### Copper-doped crystals and their substitution energy and density of states near the Fermi level

This table covers substitution energy and density of states near the Fermi level for 11 copper-doped crystals. The numbers come from calculations. They were run in VASP with PBEsol.

| crystal | crystal structure | defect | substitution energy (eV) | DOS within 0.4 eV of the Fermi level (states/eV per atom) |
|---|---|---|---|---|
| NaZnSb | P4/nmm | Cu-doped, cell of 24 atoms | 0.157 | 0.17 |
| CoPdSi4 | P4/mmm | Cu-doped, cell of 24 atoms | 1.313 | 0.25 |
| NaAg2 | P6/mmm | Cu-doped, cell of 27 atoms | 0.519 | 0.27 |
| In2Ag9Sn | P2/m | Cu-doped, cell of 24 atoms | 0.321 | 0.29 |
| Co2NiIrSi4 | Pm | Cu-doped, cell of 32 atoms | 1.217 | 0.33 |
| AlAg | R-3m | Cu-doped, cell of 32 atoms | 0.046 | 0.33 |
| NiAs2 | Pnnm | Cu-doped, cell of 24 atoms | 1.173 | 0.39 |
| LiFeP | P4/nmm | Cu-doped, cell of 24 atoms | 0.853 | 0.42 |
| Al7Co | P2/m | Cu-doped, cell of 32 atoms | -0.194 | 0.46 |
| ScNi2 | cubic Laves | Cu-doped, cell of 24 atoms | 0.432 | 0.76 |
| MnNi | P4/mmm | Cu-doped, cell of 36 atoms | 0.300 | 0.90 |

Compare the density of states near the Fermi level with the substitution energy. No clear pattern appears. The mean density of states near the Fermi level is 0.59 states/eV per atom for the 4 crystals that contain nickel. It is 0.31 states/eV per atom for the remaining ones.